**Ionisation energy and surface energy in a set of films that contain phosphorus**

For 16 films that contain phosphorus, the ionisation energy and surface energy were obtained from LDA calculations carried out with CP2K, and the results are collected in the following table.

```
crystal          crystal structure    film  ionisation energy (eV)  surface energy (J/m²)
AlGaSbP(11-20)                 R3m   8.2 Å                     5.2                  0.657
B6AsP2N3(10-10)               P31m  13.0 Å                     4.4                  0.054
YPO4(110)                 I4_1/amd   9.7 Å                     7.7                  1.209
GaAlP2(100)                  P-4m2  17.3 Å                     5.6                  1.065
GaIn2P3(010)                  Imm2   6.1 Å                     5.2                  0.901
GaInSbP(11-20)                P3m1   8.4 Å                     5.0                  0.329
Ga2AsP(11-20)                 P3m1   7.8 Å                     5.4                  0.771
Al2GaAs2P(010)                Imm2  17.8 Å                     5.3                  0.962
Al2PN(11-20)                  P3m1   8.6 Å                     5.1                  0.503
BP(110)                zinc blende  16.0 Å                     5.6                  2.412
Ga2SbP(11-20)                 P3m1   6.1 Å                     5.2                  0.620
AlIn2P3(010)                    Cc   7.0 Å                     5.5                  0.763
B2PN(11-20)                    R3m   5.8 Å                     5.5                  0.472
AlGaPN(11-20)                  R3m   5.3 Å                     5.4                  0.974
Al3AsP2(100)                Pmn2_1   7.9 Å                     5.7                  1.027
In3As2P(100)                    C2  18.9 Å                     5.0                  0.705
```

The ionisation energy is highest for YPO4(110), with 7.7 eV, and lowest for B6AsP2N3(10-10), with 4.4 eV. As a rule, those crystals whose surface energy is higher also have an ionisation energy that is higher. An exception is GaIn2P3(010) compared with B2PN(11-20). Its surface energy is higher: 0.901 J/m² versus 0.472 J/m². Its ionisation energy is lower: 5.2 eV versus 5.5 eV. Similarly, whereas Al2GaAs2P(010) has a higher surface energy than AlIn2P3(010) (0.962 J/m² and 0.763 J/m² respectively), the ionisation energy of Al2GaAs2P(010) is lower than that of AlIn2P3(010), with values of 5.3 eV and 5.5 eV.